Gathered in the table are 8 oxygen interstitials, together with their maximum gap near the Fermi level and defect formation energy as calculated with Quantum ESPRESSO 7.5 using PBE.

```
crystal   crystal structure                            defect  max. gap near the Fermi level (eV)  defect formation energy (eV)
ZnO               rock salt  O interstitial, cell of 33 atoms                                 0.9                         1.865
La3YO6                 P3m1  O interstitial, cell of 31 atoms                                 3.7                         0.531
TiO2                   Pnma  O interstitial, cell of 25 atoms                                 2.3                         5.611
GaAlN2                 P3m1  O interstitial, cell of 49 atoms                                 2.7                         1.462
Sc4InN5                R-3m  O interstitial, cell of 31 atoms                                 0.9                         0.414
Lu2Si2O7               C2/m  O interstitial, cell of 34 atoms                                 4.1                         1.737
Mg7ZnO8                C2/m  O interstitial, cell of 33 atoms                                 3.5                         2.564
Y2TaNbO8                 C2  O interstitial, cell of 25 atoms                                 3.3                         1.620
```

Within this table, the maximum gap near the Fermi level and the defect formation energy show no clear relation to each other. The defect energies are for neutral defects, with atoms exchanged with the pure elements.